## Point defects in crystals that contain thallium, with calculated density of states near the Fermi level and substitution energy

The table lists density of states near the Fermi level and substitution energy for 6 point defects in crystals that contain thallium. All values were calculated with PBEsol in Quantum ESPRESSO.

| crystal | crystal structure | defect | DOS within 0.4 eV of the Fermi level (states/eV per atom) | substitution energy (eV) |
|---|---|---|---|---|
| NaIn2TlC2 | P-6m2 | Pb-doped, cell of 24 atoms | 0.28 | 0.3 |
| Li6Tl5Cd | P3m1 | Zn-doped, cell of 36 atoms | 0.32 | 0.4 |
| Tl | hcp | Sn-doped, cell of 36 atoms | 0.42 | 0.0 |
| LaTl3 | Cu3Au type | Hg-doped, cell of 32 atoms | 0.44 | 0.0 |
| TlMo6Se8 | R-3 | S-doped, cell of 30 atoms | 0.53 | -0.5 |
| SrTl | P4/mmm | K-doped, +2.4% biaxial strain in the (001) plane, cell of 32 atoms | 0.58 | 1.0 |

In this table, substitution energy and density of states near the Fermi level show no clear relation. Substitution energy ranges from -0.5 eV for S-doped TlMo6Se8 to 1.0 eV for K-doped SrTl. Defects: neutral. Reference for exchanged atoms: the pure elements.